Net spin moment per atom, surface energy and density of states near the Fermi level of films with (100) faces

For 8 films with (100) faces we have calculated the net spin moment per atom, surface energy and density of states near the Fermi level with PBE, using VASP, and the results are collected in the following table.

<table>
<tr><th>crystal</th><th>crystal structure</th><th>film</th><th>net moment per atom (μB)</th><th>surface energy (J/m²)</th><th>DOS within 0.2 eV of the Fermi level (states/eV per atom)</th></tr>
<tr><td>FeNiPt(100)</td><td>Imm2</td><td>5.4 Å</td><td>1.4</td><td>2.07</td><td>1.17</td></tr>
<tr><td>TaMnSi4(100)</td><td>C2/m</td><td>7.8 Å</td><td>0.2</td><td>1.49</td><td>0.64</td></tr>
<tr><td>MnAlGe(100)</td><td>P4/nmm</td><td>3.9 Å</td><td>1.1</td><td>1.35</td><td>0.87</td></tr>
<tr><td>MgMnGe(100)</td><td>P4/nmm</td><td>3.9 Å</td><td>1.1</td><td>1.22</td><td>0.71</td></tr>
<tr><td>TiAu3(100)</td><td>I4/mmm</td><td>6.4 Å</td><td>0.0</td><td>1.19</td><td>0.82</td></tr>
<tr><td>CaMnSi(100)</td><td>P4/nmm</td><td>3.9 Å</td><td>1.1</td><td>1.16</td><td>0.86</td></tr>
<tr><td>PtRuO4(100)</td><td>Cmmm</td><td>9.7 Å</td><td>0.0</td><td>1.09</td><td>0.58</td></tr>
<tr><td>La2NiS4(100)</td><td>I4/mmm</td><td>7.0 Å</td><td>0.1</td><td>0.48</td><td>0.52</td></tr>
</table>

The table suggests that the density of states near the Fermi level generally follows the surface energy: crystals whose surface energy is higher mostly have a density of states near the Fermi level that is higher too. Looking closely, TaMnSi4(100) and CaMnSi(100) do not fit the pattern. The surface energy is 1.49 J/m² for TaMnSi4(100) and 1.16 J/m² for CaMnSi(100), while the density of states near the Fermi level is 0.64 states/eV per atom for TaMnSi4(100) and 0.86 states/eV per atom for CaMnSi(100), so the density of states near the Fermi level of TaMnSi4(100) is lower. In the table, FeNiPt(100) has the highest surface energy and La2NiS4(100) the lowest, with values of 2.07 J/m² and 0.48 J/m² respectively.